# A table of maximum gap near the Fermi level and maximum atomic spin moment for point defects in crystals that contain oxygen

The maximum gap near the Fermi level and maximum atomic spin moment in this table came from r2SCANh calculations run in the unnamed code, one for each of the 16 point defects in crystals that contain oxygen. The structures we used had already been relaxed with PBE, a different method from the one used here.

```
crystal       crystal structure                                      defect  max. gap near the Fermi level (eV)  max. spin moment of an atom (μB)
Li2MgMn3O8                 R-3m         Li-on-Mn antisite, cell of 28 atoms                                 1.1                              2.64
La2Ti2O7                  Fd-3m                  Ce-doped, cell of 44 atoms                                 2.8                              0.91
TiO2                       C2/m  Ti vacancy (6-fold site), cell of 35 atoms                                 1.7                              0.76
ZrHfTi2O8                   I-4  Ti vacancy (site 1 of 2), cell of 23 atoms                                 2.1                              0.75
Sc2O3                      R-3c                   N-doped, cell of 40 atoms                                 2.5                              0.67
Mg2SiO4                  spinel                  Cu-doped, cell of 56 atoms                                 4.0                              0.67
Zn2Al3InO8                   Cm  Al vacancy (site 2 of 3), cell of 27 atoms                                 2.7                              0.58
WMoO6                      P4mm                   N-doped, cell of 32 atoms                                 0.5                              0.54
GaBiO3                      R3c                                     16.7% N                                 2.0                              0.52
BaSr2MgGe2O8              P-3m1                   P-doped, cell of 28 atoms                                 2.9                              0.33
MgZnO2                     P3m1                  Ag-doped, cell of 36 atoms                                 2.1                              0.28
SrWO4                  I4_1/amd                                     12.5% V                                 4.1                              0.26
Sc2TaNbO8                    P2           Cu interstitial, cell of 25 atoms                                 1.9                              0.20
Al2O3                      C2/m                                    8.33% Ge                                 2.8                              0.18
BaTiO3                     P4mm                Ba vacancy, cell of 39 atoms                                 2.3                              0.16
NaNbO3                      R3c                   F-doped, cell of 30 atoms                                 2.7                              0.15
```

For maximum gap near the Fermi level, the range ran from 0.5 eV for N-doped WMoO6 up to 4.1 eV for SrWO4 with 12.5% V. Knowing the maximum gap near the Fermi level of a crystal in this set told us little about its maximum atomic spin moment.